# Crystals of space group R3c that contain oxygen, computed elastic constant C44, Poisson's ratio, lattice parameter a and bulk modulus

For 12 crystals of space group R3c that contain oxygen, the elastic constant C44, Poisson's ratio, lattice parameter a and bulk modulus were calculated in UPET 0.3.1 with PET-OMat-S. The results are tabulated here.

```
crystal  C44 (GPa)  Poisson's ratio   a (Å)  bulk modulus (GPa)
NaNbO3          33           0.3086  5.5757               99.83
TiInO3          52           0.3130  5.4857              117.65
ZrMnO3          67           0.3207  5.4550              159.52
MnSnO3          72           0.2995  5.4631              151.56
CoSnO3          74           0.3090  5.3384              165.73
MnPtO3          79           0.3452  5.3732              163.52
MnGeO3          80           0.2686  5.2179              165.32
TiAlO3          84           0.3012  5.0365              192.08
ScAlO3          97           0.2690  5.1083              178.18
ZnSiO3         116           0.2537  4.9065              230.44
MgSiO3         125           0.2388  4.8858              214.21
CrCoO3         141           0.2507  4.9386              194.32
```

Range of the lattice parameter a: from 4.8858 Å for MgSiO3 to 5.5757 Å for NaNbO3. Where the bulk modulus is higher, the lattice parameter a is usually smaller. One case against the trend: for CoSnO3 the bulk modulus is 165.73 GPa and the lattice parameter a is 5.3384 Å, for MnGeO3 the bulk modulus is 165.32 GPa and the lattice parameter a is 5.2179 Å. The higher bulk modulus here comes with the larger lattice parameter a. Of the listed crystals, 4 contain manganese. Their mean lattice parameter a is 5.3773 Å, against 5.1594 Å for the remainder.